**Crystals of two elements: computed net spin moments per atom**

Here are the calculated net spin moments per atom for 8 crystals of two elements, obtained with PW91 in GPAW. The structures used here were relaxed beforehand with PBE. For completeness: the mean atomic mass is derived from the formula alone.

```
crystal,structure,net moment per atom (μB),mean atomic mass (u)
MnPd,P4/mmm,0.00,80.68
MnFe3,C2/m,0.00,55.62
Fe3Pd,C2/m,0.00,68.49
VO2,rutile,0.33,27.65
CrAu4,I4/m,0.77,167.98
MnAs,NiAs type,1.39,64.93
Fe3Ni,Cu3Au type,2.01,56.56
Fe7Pt,Cmmm,2.13,73.25
```

For this set, the mean atomic mass and the net spin moment per atom appear unrelated. With mean atomic masses of 55.62 u and 56.56 u, MnFe3 and Fe3Ni are close in mean atomic mass, yet their net spin moments per atom of 0.00 μB and 2.01 μB are not.